Table of minimum direct gaps for crystals of two elements

Here we collect calculated minimum direct gaps for 6 crystals of two elements. The calculations used G0W0@PBE and were run in ABINIT. We took the structures as relaxed with rev-vdW-DF2 and did not relax them again. Unlike the other columns, the mean atomic mass follows from the chemical formula and needs no calculation.

| crystal | structure | mean atomic mass (u) | minimum direct gap (eV) |
|---|---|---|---|
| BN | zinc blende | 12 | 10.892 |
| BN | wurtzite | 12 | 10.149 |
| PbCl2 | P6_3mc | 93 | 4.720 |
| GaN | Fmm2 | 42 | 2.674 |
| ZrS2 | CdI2 type | 52 | 2.465 |
| HgI2 | P4_2/nmc | 151 | 1.875 |

BN (zinc blende) has the largest minimum direct gap in the table (10.892 eV), and HgI2 the smallest (1.875 eV). Crystals with a larger minimum direct gap mostly have a lower mean atomic mass, though this is a tendency and not a strict rule. Compare PbCl2 with GaN. Although PbCl2 has the larger minimum direct gap (4.720 eV versus 2.674 eV), its mean atomic mass of 93 u is higher than the 42 u of GaN.